Computed band gaps in crystals that contain vanadium

The table below lists the band gaps of 12 crystals that contain vanadium, which I calculated with PBE0 in VASP. The crystal structures had been relaxed with PBE before these calculations. Unlike the other columns, the mean atomic mass came from the formula alone.

| crystal | structure | mean atomic mass (u) | band gap (eV) |
|---|---|---|---|
| NaMgVO4 | Cmcm | 23.18 | 5.81 |
| LiMgVO4 | Cmcm | 20.88 | 5.68 |
| YMg2VO6 | Cc | 28.45 | 4.32 |
| V2O5 | R-3m | 25.98 | 4.08 |
| Ta2NbVO10 | Amm2 | 47.55 | 3.95 |
| V2ZnP4O14 | P-1 | 24.53 | 3.88 |
| V2CdP4O14 | P-1 | 26.77 | 3.81 |
| TaVO5 | Pmc2_1 | 44.56 | 3.47 |
| VMn2BiO7 | Cm | 43.80 | 2.85 |
| NbVS5 | Pmn2_1 | 43.45 | 2.25 |
| V2Mn2O7 | C2/m | 29.43 | 1.96 |
| TaV2BiO10 | Pm | 46.56 | 1.73 |

There was a general tendency for a larger band gap to go with a lower mean atomic mass. Ta2NbVO10 and V2Mn2O7 did not fit this. The band gap of Ta2NbVO10 was larger (3.95 eV against 1.96 eV), but its mean atomic mass was higher, 47.55 u against 29.43 u. In terms of band gap, NaMgVO4 was at the top with 5.81 eV and TaV2BiO10 at the bottom with 1.73 eV.